## The minimum direct gap and effective electron mass of crystals that contain scandium

The table covers 6 crystals that contain scandium. Its columns give the minimum direct gap and effective electron mass, as calculated with mBJ in VASP 6.6.1. The geometries come from an earlier relaxation with LDA.

```
crystal    structure  minimum direct gap (eV)  electron mass (mₑ)
ScAlInN3        P3m1                    3.184                0.69
LuScO3          P3m1                    5.669                1.21
ScTaGe2O6      Fm-3m                    2.811                0.35
Sc3In2N5        Immm                    2.037                0.44
Y2Sc4InN7         Cm                    1.853                0.41
ScInO3          P3m1                    4.090                0.52
```

Crystals with a larger minimum direct gap mostly have a larger effective electron mass as well. Compare ScTaGe2O6 and Sc3In2N5. The minimum direct gap is 2.811 eV for ScTaGe2O6 and 2.037 eV for Sc3In2N5. The effective electron mass is 0.35 mₑ for ScTaGe2O6 and 0.44 mₑ for Sc3In2N5. So ScTaGe2O6 has the larger minimum direct gap but the smaller effective electron mass. LuScO3 has the largest effective electron mass in the table (1.21 mₑ). The smallest belongs to ScTaGe2O6 (0.35 mₑ).